# Mean nearest-neighbour distance, density and formation energy for a set of crystals that contain indium

Listed: mean nearest-neighbour distance, density and formation energy of 17 crystals that contain indium, computed with PET-OMat-S in UPET.

| crystal | structure | mean nearest-neighbour distance (Å) | density (g/cm³) | formation energy (eV/atom) |
|---|---|---|---|---|
| Mn3In2Re3C2 | P4mm | 2.18 | 11.889 | 0.20 |
| In2Co3Pd3Bi2 | Pmm2 | 2.56 | 10.158 | 0.07 |
| InAg4Ge | P-6m2 | 2.80 | 8.944 | 0.07 |
| GaIn2N3 | P-3m1 | 2.26 | 7.898 | 0.20 |
| In6AgAu | R-3m | 2.96 | 7.738 | 0.00 |
| Mn3Zn2In | P4/mmm | 2.68 | 7.647 | 0.09 |
| ScInN2 | Pm | 2.28 | 6.346 | -0.82 |
| GaInBN3 | Imm2 | 1.85 | 6.119 | -0.14 |
| Sc3In2N5 | C2/m | 2.26 | 5.950 | -1.04 |
| Y4Sc2GaInN8 | Cm | 2.29 | 5.819 | -1.28 |
| YAl2InN4 | Cmmm | 2.24 | 5.632 | -0.67 |
| InCuTeS | I2_12_12_1 | 2.47 | 5.361 | -0.35 |
| Sc3InN4 | C2/m | 2.25 | 5.334 | -1.38 |
| Al2GaInN4 | Cm | 1.94 | 5.015 | -0.78 |
| AlGa3InAs4P | Cm | 2.47 | 4.680 | -0.35 |
| Al2InAsP2 | P3m1 | 2.45 | 3.603 | -0.42 |
| CsInCl3 | P6_3/mmc | 3.00 | 3.364 | -1.49 |

Where the formation energy is higher, the density is usually higher as well. The trend is not followed by AlGa3InAs4P and Sc3In2N5. The formation energy of AlGa3InAs4P is higher (-0.35 eV/atom, against -1.04 eV/atom for Sc3In2N5), while the density of AlGa3InAs4P, at 4.680 g/cm³, is lower than the 5.950 g/cm³ of Sc3In2N5. The 4 crystals that contain scandium have a mean formation energy of -1.13 eV/atom, the others a mean of -0.27 eV/atom.